This brief covers 15 point defects in crystals that contain sulfur. For each, it gives change in volume per atom and distance to the site's neighbours. The values come from PBE+D3(BJ) calculations run in VASP 6.6.1.

```
crystal    crystal structure                                                              defect  change in volume (%)  mean distance to neighbours (Å)
TiMoS4                 P-6m2                                           V-doped, cell of 24 atoms                -0.854                             2.36
GaS                 P6_3/mmc  Pb-doped, +1% biaxial strain in the (0001) plane, cell of 32 atoms                 0.912                             2.67
BiSCl                   Pnma                                          Ge-doped, cell of 24 atoms                -0.778                             2.68
HfS2               CdI2 type                                                            12.5% Cl                -0.344                             2.64
PtSn3S8                 C2/m                                          Cl-doped, cell of 24 atoms                 2.072                             2.76
Hf3Se2S4                  Cm                                          Bi-doped, cell of 27 atoms                 1.490                             3.03
VS2                CdI2 type                                                            5.56% Sb                 1.377                             2.75
ZrHfTeS3                P3m1                                          Ta-doped, cell of 24 atoms                -2.081                             2.50
SbSI                    Pnma                                          Mg-doped, cell of 24 atoms                -0.747                             2.53
W4Se3S5                   Pm                                                             12.5% V                -0.790                             2.40
Mo4SeS7                 P3m1                                                            14.3% Br                 3.090                             2.68
SnS2                   Fd-3m                                                              25% Al                -5.729                             2.43
Pt2TeSe2S                 Pm                                                            12.5% Bi                 1.858                             2.74
WMo3Se2S6               P3m1                                                               25% N                -3.047                             2.05
VMoS4                  P-3m1                                                              25% Al                 1.287                             2.36
```

Sorting by distance to the site's neighbours roughly sorts by change in volume per atom too. The crystals with a larger distance to the site's neighbours mostly show a larger change in volume per atom. Compare Ge-doped BiSCl with VMoS4 with 25% Al. The distance to the site's neighbours of Ge-doped BiSCl is larger, at 2.68 Å against 2.36 Å. The change in volume per atom of Ge-doped BiSCl is smaller, at -0.778 % against 1.287 %. This breaks the trend. W4Se3S5 with 12.5% V and SnS2 with 25% Al match closely in distance to the site's neighbours (2.40 Å, 2.43 Å). They part clearly in change in volume per atom (-0.790 %, -5.729 %). Mo4SeS7 with 14.3% Br has the largest change in volume per atom in the table: 3.090 %. SnS2 with 25% Al has the smallest: -5.729 %.